Crystals that contain cobalt and their Fermi velocity, density of states near the Fermi level and net spin moment per atom

Calculations with r2SCAN in the unnamed plane-wave code provide the Fermi velocity, density of states near the Fermi level and net spin moment per atom of 8 crystals that contain cobalt, which are given in the table below. Structural relaxation was carried out beforehand, with PBE.

| crystal | structure | mean Fermi velocity (×10⁵ m/s) | DOS within 0.2 eV of the Fermi level (states/eV per atom) | net moment per atom (μB) |
|---|---|---|---|---|
| Al2CoIr | P4/mmm | 6.14 | 0.23 | 0.105 |
| CoNiGe2 | Pmm2 | 4.06 | 0.33 | 0.153 |
| CoNiSn2 | Pmm2 | 3.89 | 0.36 | 0.257 |
| CrCo2Si | Heusler | 2.54 | 0.46 | 1.000 |
| Co2Pd | P-3m1 | 3.83 | 0.81 | 1.365 |
| Fe2CoNi | Imm2 | 2.87 | 0.83 | 1.992 |
| MnFeCo | I4mm | 3.62 | 0.74 | 2.518 |
| MnFe2Co | P2/m | 3.65 | 0.56 | 2.587 |

The net spin moment per atom is largest for MnFe2Co, at 2.587 μB, and smallest for Al2CoIr, at 0.105 μB. A tendency can be seen in the table: a larger net spin moment per atom mostly comes with a higher density of states near the Fermi level.

Compare MnFe2Co with Co2Pd. The net spin moment per atom is larger for MnFe2Co (2.587 μB, against 1.365 μB), while the density of states near the Fermi level of MnFe2Co is lower (0.56 states/eV per atom, against 0.81 states/eV per atom). Separating the 3 crystals that contain iron from the others gives mean net spin moments per atom of 2.366 μB and 0.576 μB, respectively.